For 9 crystals of space group P6_3mc, we calculated the formation energy and minimum direct gap. The calculations used PBE and were carried out in VASP 6.6.1.

```
crystal,formation energy (eV/atom),minimum direct gap (eV)
Mg2SiO4,-2.400,2.782
AlSbO4,-1.844,2.514
GeSnO4,-1.354,1.807
K6MgTe4,-1.053,1.961
K6HgTe4,-0.918,1.320
AlIn2N3,-0.298,0.391
NaGeN,-0.144,1.778
HfSi2C3,-0.094,0.976
NbTlC2,0.819,0.456
```

Look down the table, and a pattern appears. A higher formation energy generally goes with a smaller minimum direct gap. HfSi2C3 and AlIn2N3 break the pattern. The formation energy of HfSi2C3, -0.094 eV/atom, is higher than the -0.298 eV/atom of AlIn2N3. Even so, its minimum direct gap is larger: 0.976 eV against 0.391 eV.

The 3 crystals that contain oxygen have a mean formation energy of -1.866 eV/atom. The others average -0.281 eV/atom. At the top of the formation energy scale sits NbTlC2, with 0.819 eV/atom. At the bottom sits Mg2SiO4, with -2.400 eV/atom.